Computed mean nearest-neighbour distance, work function and density of states near the Fermi level for films with (110) faces

The 8 films with (110) faces in the table were treated with PBEsol in VASP, and their mean nearest-neighbour distance, work function and density of states near the Fermi level are given as calculated.

| crystal | crystal structure | film | mean nearest-neighbour distance (Å) | work function (eV) | DOS within 0.2 eV of the Fermi level (states/eV per atom) |
|---|---|---|---|---|---|
| FeSi(110) | CsCl type | 17.4 Å | 2.33 | 5.0 | 0.33 |
| AlRu(110) | CsCl type | 17.0 Å | 2.57 | 4.8 | 0.87 |
| VNi2(110) | Immm | 10.2 Å | 2.43 | 5.0 | 0.92 |
| MgCr4Al(110) | – | 8 Å, Mg at the surface | 2.31 | 4.3 | 1.15 |
| CsRb2(110) | – | 8 Å, Rb at the surface | 4.90 | 2.3 | 1.16 |
| La2ScAg3(110) | – | 7 Å, La at the surface | 2.89 | 2.7 | 1.20 |
| TaNb3(110) | Fm-3m | 6.9 Å | 2.78 | 4.8 | 1.34 |
| CePt(110) | Cmcm | 7.2 Å | 2.82 | 2.4 | 4.04 |

Among these crystals, the mean nearest-neighbour distance is largest for CsRb2(110) (4.90 Å) and smallest for MgCr4Al(110) (2.31 Å). Crystals with a larger mean nearest-neighbour distance tend to have a smaller work function. One departure from this trend concerns VNi2(110) and MgCr4Al(110). Although the mean nearest-neighbour distance of VNi2(110) is larger (2.43 Å versus 2.31 Å), its work function is larger (5.0 eV versus 4.3 eV). TaNb3(110) and CePt(110) are almost alike in mean nearest-neighbour distance, at 2.78 Å and 2.82 Å, while their values of work function, 4.8 eV and 2.4 eV, are well apart.